The table lists the mean nearest-neighbour distance and density of 17 crystals that contain chromium, as calculated with PBEsol in VASP. It should be kept in mind that the mean atomic mass is given by the formula alone.

| crystal | mean nearest-neighbour distance (Å) | mean atomic mass (u) | density (g/cm³) |
|---|---|---|---|
| Ta2CrWN4 (Pmm2) | 2.132 | 81.7 | 13.601 |
| NbCrWN3 (Imm2) | 2.074 | 61.8 | 10.543 |
| CrMo (CsCl type) | 2.585 | 74.0 | 9.243 |
| CrMo2N3 (R-3c) | 2.093 | 47.7 | 8.575 |
| Cr6CdGe (Pm-3) | 2.223 | 62.1 | 8.311 |
| Nb4CrC2N3 (P-6m2) | 2.166 | 49.0 | 7.911 |
| CrCo2NiB4 (Pm) | 1.955 | 34.0 | 7.245 |
| VCr2 (cubic Laves) | 2.478 | 51.6 | 7.070 |
| Zr4CrC2N3 (I4/mmm) | 2.178 | 48.3 | 6.859 |
| Ba2CrNiO6 (P4/mmm) | 2.023 | 48.1 | 6.441 |
| BaCr2As2 (I4/mmm) | 2.615 | 78.2 | 6.215 |
| TiCrN2 (P2/m) | 2.033 | 32.0 | 5.973 |
| Cr3Fe2Se8 (R3m) | 2.370 | 69.2 | 5.853 |
| CrGe2Se2S (Immm) | 2.606 | 64.5 | 5.505 |
| CaCr2AsP (I4mm) | 2.455 | 50.0 | 5.188 |
| CrP (P6_3/mmc) | 2.251 | 41.5 | 4.583 |
| Li2CrO2 (P-3m1) | 1.985 | 19.6 | 3.652 |

Of all entries, BaCr2As2 has the largest mean nearest-neighbour distance, at 2.615 Å, while CrCo2NiB4 has the smallest, at 1.955 Å. Crystals with a higher mean atomic mass tend to have a larger mean nearest-neighbour distance as well. This tendency is not followed by Ta2CrWN4 and VCr2. Although Ta2CrWN4 has the higher mean atomic mass (81.7 u, compared with 51.6 u for VCr2), its mean nearest-neighbour distance of 2.132 Å is smaller than the 2.478 Å of VCr2. A deviation of the same kind is observed for NbCrWN3 relative to CrP. The mean atomic mass of NbCrWN3 is higher, at 61.8 u against 41.5 u, but a smaller mean nearest-neighbour distance is obtained for it (2.074 Å against 2.251 Å).

No conclusion can be drawn from such calculations as to whether each of these crystals can be made, and some have been described only on paper.